# Calculated ionisation energy, electron affinity and band gap of films that contain gallium

The ionisation energy, electron affinity and band gap listed here for 8 films that contain gallium are calculated values. We obtained them with r2SCAN+D3(BJ) in the unnamed code. The crystal structures were relaxed beforehand with a different method, r2SCAN.

| crystal | crystal structure | film | ionisation energy (eV) | electron affinity (eV) | band gap (eV) |
|---|---|---|---|---|---|
| LuGaO3(11-20) | R3c | 5.4 Å | 6.59 | 3.35 | 3.235 |
| Al2Ga2GeO8(001) | C2/m | 7.6 Å | 6.98 | 4.98 | 2.001 |
| Ga2O3(001) | C2/m | 11.3 Å | 7.07 | 5.30 | 1.775 |
| Sr2GaSbO6(100) | I4/m | 8.3 Å | 6.21 | 4.49 | 1.715 |
| AlGa3P2N2(010) | Cm | 5.3 Å | 5.55 | 4.32 | 1.230 |
| AlGaIn2Sb4(010) | Cm | 9.1 Å | 4.87 | 3.86 | 1.001 |
| ScGa3C3(11-20) | P-6m2 | 8.6 Å | 4.01 | 3.45 | 0.555 |
| GaIn5N6(10-10) | P31m | 15.6 Å | 5.34 | 4.80 | 0.541 |

The highest ionisation energy here is that of Ga2O3(001), 7.07 eV, and the lowest is that of ScGa3C3(11-20), 4.01 eV. As a rule, the ionisation energy is higher where the band gap is larger. This is a tendency, not a strict law. LuGaO3(11-20) and Ga2O3(001) go against this tendency. LuGaO3(11-20) has the larger band gap of the two (3.235 eV against 1.775 eV), yet its ionisation energy (6.59 eV) is lower than that of Ga2O3(001) (7.07 eV).